A comparison of density and volume per atom for crystals of the CdI2 type

For this report, the density and volume per atom of 11 crystals of the CdI2 type were calculated with PBE using the unnamed code, and the results are collected in the following table. While the other values come from the calculations, the mean atomic mass is fixed by the formula of each crystal.

\begin{tabular}{lrrr}
\hline
crystal & mean atomic mass (u) & density (g/cm³) & volume per atom (Å³) \\
\hline
Cs2Au & 154.26 & 3.6 & 70.43 \\
Sn2Te & 121.67 & 6.5 & 30.90 \\
Na2Hg & 82.19 & 4.4 & 30.76 \\
Cd2Te & 117.47 & 6.8 & 28.51 \\
MoTe2 & 117.05 & 6.9 & 28.09 \\
In2Ge & 100.76 & 6.7 & 25.00 \\
PbF2 & 81.73 & 5.8 & 23.24 \\
MoSb2 & 113.16 & 8.3 & 22.62 \\
RuS2 & 55.06 & 5.2 & 17.58 \\
WSi2 & 80.00 & 9.0 & 14.73 \\
Si2B & 22.33 & 3.1 & 11.98 \\
\hline
\end{tabular}

There is a tendency in the table for a larger volume per atom to go together with a higher mean atomic mass, even if not every crystal fits it. When Na2Hg and MoTe2 are compared, the tendency is reversed: Na2Hg has the larger volume per atom, 30.76 Å³ against 28.09 Å³, yet its mean atomic mass is lower, 82.19 u against 117.05 u. The volume per atom ranges from 11.98 Å³ for Si2B, which has the smallest volume per atom, up to 70.43 Å³ for Cs2Au, which has the largest volume per atom.